### Table of Poisson's ratio, Debye temperature, volume per atom and longitudinal speed of sound for crystals of space group R3m that contain arsenic

The table lists the Poisson's ratio, Debye temperature, volume per atom and longitudinal speed of sound of 12 crystals of space group R3m that contain arsenic, calculated with PET-OMat-S in UPET 0.3.1.

```
crystal         Poisson's ratio  elastic Debye temperature (K)  volume per atom (Å³)  longitudinal speed of sound (km/s)
AlGa3SbAs3               0.2348                         308.16                25.290                                4.66
Al3Ga2As2P3              0.2467                         419.20                21.940                                6.12
Al2In3Bi2As3             0.2914                         204.34                31.045                                3.56
Ga5As4P                  0.2379                         331.25                23.211                                4.88
In5As4P                  0.2715                         245.49                29.011                                4.06
GaCdAsSe                 0.2867                         240.85                26.630                                3.96
AlGa3InAs5               0.2528                         300.82                24.896                                4.62
Ga4In4BiSb3As4           0.2598                         226.93                30.226                                3.75
Al5As4P                  0.2563                         405.70                22.989                                6.09
Ga3In4As7                0.2691                         255.73                27.183                                4.13
Ga2In2SbAs3              0.2821                         231.87                28.329                                3.87
GaInAs2                  0.2679                         258.27                26.778                                4.14
```

- Where the Poisson's ratio is higher, the longitudinal speed of sound is usually lower.
- Compare In5As4P and Ga4In4BiSb3As4: the Poisson's ratio is 0.2715 for In5As4P and 0.2598 for Ga4In4BiSb3As4, yet the longitudinal speed of sound of In5As4P, 4.06 km/s, is higher than that of Ga4In4BiSb3As4, 3.75 km/s.
- Replacing one element by the next in its group does not move the Poisson's ratio in one direction: Al5As4P 0.2563, Ga5As4P 0.2379, In5As4P 0.2715.
- Averaged over the 7 crystals that contain indium, the Poisson's ratio is 0.2707, compared with 0.2525 for the rest.